Crystals that contain scandium: density of states near the Fermi level, volume per atom and band gap

Calculations with PBE, run in Quantum ESPRESSO 7.5, provide the density of states near the Fermi level, volume per atom and band gap of the 7 crystals that contain scandium listed below.

| crystal | DOS within 0.2 eV of the Fermi level (states/eV per atom) | volume per atom (Å³) | band gap (eV) |
|---|---|---|---|
| ScHf3 (P6_3/mmc) | 0.736 | 22.686 | 0.000 |
| ScPt (CsCl type) | 0.628 | 17.934 | 0.000 |
| Sc2InNi2 (P4/mbm) | 0.627 | 17.222 | 0.000 |
| Sc2FeRuO6 (R3) | 0.526 | 11.186 | 0.000 |
| Sc3InN (Pm-3m) | 0.495 | 17.870 | 0.000 |
| Sc2Cu3Ru3C2 (Pmmm) | 0.416 | 13.167 | 0.000 |
| Sc3TiN4 (Pm-3m) | 0.168 | 10.909 | 0.000 |

As a rule, those crystals whose volume per atom is larger also have a density of states near the Fermi level that is higher. Not every pair follows the trend. Sc3InN, whose volume per atom is larger than that of Sc2InNi2 (17.870 Å³ versus 17.222 Å³), has a density of states near the Fermi level of 0.495 states/eV per atom, which is lower than the 0.627 states/eV per atom found for Sc2InNi2. Among the crystals in the table, ScHf3 has the largest volume per atom, at 22.686 Å³, while Sc3TiN4 has the smallest, at 10.909 Å³. With PBE, band gaps typically come out smaller than measured.